We calculated the bulk modulus, longitudinal speed of sound and density of 8 crystals of space group R-3m. The method was PET-OMAD-S, and the program was UPET 0.3.1. The results are in the table.

```
crystal	bulk modulus (GPa)	longitudinal speed of sound (km/s)	density (g/cm³)
RbBiS2	40	3.64	5.32
Ba2CuClO2	44	3.67	4.58
Zn3In2	51	3.12	7.09
Ga2TeS	60	3.78	5.92
GaInO2	132	5.76	7.05
Zr2TaB6	230	7.83	8.18
ZrMoN2	282	6.86	8.34
Ta2Nb3C5	285	6.69	10.58
```

The highest bulk modulus belonged to Ta2Nb3C5. It came to 285 GPa. The lowest belonged to RbBiS2, at 40 GPa. A higher density generally went with a higher bulk modulus. This was a tendency, not a strict rule. RbBiS2 went against this. Its density was higher than that of Ba2CuClO2 (5.32 g/cm³ against 4.58 g/cm³). Yet its bulk modulus was lower: 40 GPa against 44 GPa.